# Crystals of space group P31m: density, volume per atom and band gap

Below are density, volume per atom and band gap of 7 crystals of space group P31m. We calculated them with the unnamed code at the PBE level.

| crystal | density (g/cm³) | volume per atom (Å³) | band gap (eV) |
|---|---|---|---|
| Zn5CdSe6 | 5.16 | 24.5 | 1.0 |
| Sn3Se2 | 4.91 | 34.8 | 0.4 |
| Be5Te | 3.52 | 13.6 | 0.0 |
| B5C2 | 2.18 | 8.5 | 0.0 |
| Zn2BeSe3 | 4.88 | 21.3 | 1.9 |
| AlGa5P6 | 3.72 | 20.9 | 1.4 |
| Al3BiO3 | 3.53 | 22.7 | 0.8 |

Where the density is higher, the volume per atom is usually larger too. An example against the trend: Zn5CdSe6 has a density of 5.16 g/cm³, Sn3Se2 one of 4.91 g/cm³. The volume per atom of Zn5CdSe6 is 24.5 Å³, which is smaller than 34.8 Å³ for Sn3Se2.

We compute density from two numbers: the mean atomic mass and the volume per atom. Divide the first by the second. For mass in u and volume in Å³, the factor 1.6605 converts the result to g/cm³. The mean density is 4.98 g/cm³ for the 3 crystals that contain selenium. It is 3.24 g/cm³ for all other entries.